This table collects calculated densities of states near the Fermi level for 8 crystals of four elements, obtained with r2SCAN+D4 as implemented in VASP. With PBE+D3(BJ), the crystal structures had been relaxed prior to the calculations reported here. Mean atomic masses were obtained from the formulas, not from the calculations.

\begin{tabular}{lrrr}
\hline
crystal & structure & DOS within 0.2 eV of the Fermi level (states/eV per atom) & mean atomic mass (u) \\
\hline
AlBSbN & Pmm2 & 0.2 & 43.4 \\
Li2Be2TeC & P4mm & 0.2 & 28.6 \\
CuSbI2Cl2 & P3m1 & 0.6 & 85.0 \\
Al2B2AsN3 & R3m & 0.1 & 24.1 \\
AlAgNCl & R3m & 0.4 & 46.1 \\
CuC2S2N2 & P-1 & 0.2 & 25.7 \\
AuBiNF & P3m1 & 0.4 & 109.7 \\
AlAuNCl & R3m & 0.5 & 68.4 \\
\hline
\end{tabular}

The density of states near the Fermi level ranges from 0.1 states/eV per atom for Al2B2AsN3 to 0.6 states/eV per atom for CuSbI2Cl2. Where the mean atomic mass is higher, the density of states near the Fermi level is in most cases higher too. For AuBiNF and AlAuNCl, the tendency is reversed. Although AuBiNF has the higher mean atomic mass (109.7 u against 68.4 u), its density of states near the Fermi level of 0.4 states/eV per atom is lower than that of AlAuNCl, 0.5 states/eV per atom.